Volume per atom, density and band gap in crystals of space group Cm

Using the unnamed code and r2SCAN, I worked out the volume per atom, density and band gap of 11 crystals of space group Cm. The results are gathered in the table. I include the mean atomic mass for reference. It depends only on the formula.

```
crystal,mean atomic mass (u),volume per atom (Å³),density (g/cm³),band gap (eV)
Mg2Zr3TiO10,33,12.95,4.2,3.8
Sc2NbSbO8,36,13.69,4.4,3.8
ZrHfTi2O8,41,13.27,5.1,3.8
Al5In2AsP6,45,22.22,3.3,1.8
Al2GaIn3N6,46,13.09,5.8,1.0
CaMg5Se6,53,27.65,3.2,3.3
Zn2SeS,60,21.09,4.8,2.2
TiW2CN2,76,10.03,12.6,0.0
ZnCdSe2,84,25.68,5.4,1.4
TaW3Si4Ge4,95,14.47,10.9,0.0
Sc2Nb2AgAu,97,19.04,8.4,0.0
```

On average, the band gap is 3.8 eV for the 3 crystals that contain oxygen and 1.2 eV for the rest. The band gap and the mean atomic mass largely move against each other: the larger the one, the lower the other, as a rule. The rule does not hold for CaMg5Se6 compared with Al5In2AsP6. Its band gap is larger (3.3 eV versus 1.8 eV), but its mean atomic mass is higher (53 u versus 45 u). Keep in mind that calculations of this sort leave open whether all of these crystals can be made, and some exist only on paper.